# How crystals of three elements compare in elastic constant C12, volume per atom, elastic constant C44 and shear modulus

Calculations with PBE in the unnamed plane-wave code supply the elastic constant C12, volume per atom, elastic constant C44 and shear modulus of 9 crystals of three elements, which the following table sets side by side.

```
crystal	structure	C12 (GPa)	volume per atom (Å³)	C44 (GPa)	shear modulus (GPa)
Sn3Te2S	P-3m1	23.4	30.04	42	27
LaMgTl	P-62m	25.3	28.99	42	31
LaMgGa	P-62m	26.9	25.73	47	34
BaAl4Si3	P4/mmm	34.2	21.64	12	15
KBiO2	R-3m	45.3	17.99	30	37
Ba3SrO4	Pm-3m	46.5	20.71	39	39
TaWS8	P422	65.4	18.79	36	41
SrHfO3	P4/mbm	85.7	14.03	92	97
TiSi5C6	P3m1	103.0	10.93	40	98
```

Where the shear modulus is higher, the elastic constant C12 tends to be higher too. The trend does not hold for LaMgTl and BaAl4Si3. The shear modulus of LaMgTl (31 GPa) exceeds that of BaAl4Si3 (15 GPa), while the elastic constant C12 of LaMgTl (25.3 GPa) is lower than the 34.2 GPa of BaAl4Si3. TiSi5C6 has the highest shear modulus in the table, 98 GPa, while BaAl4Si3 has the lowest, 15 GPa.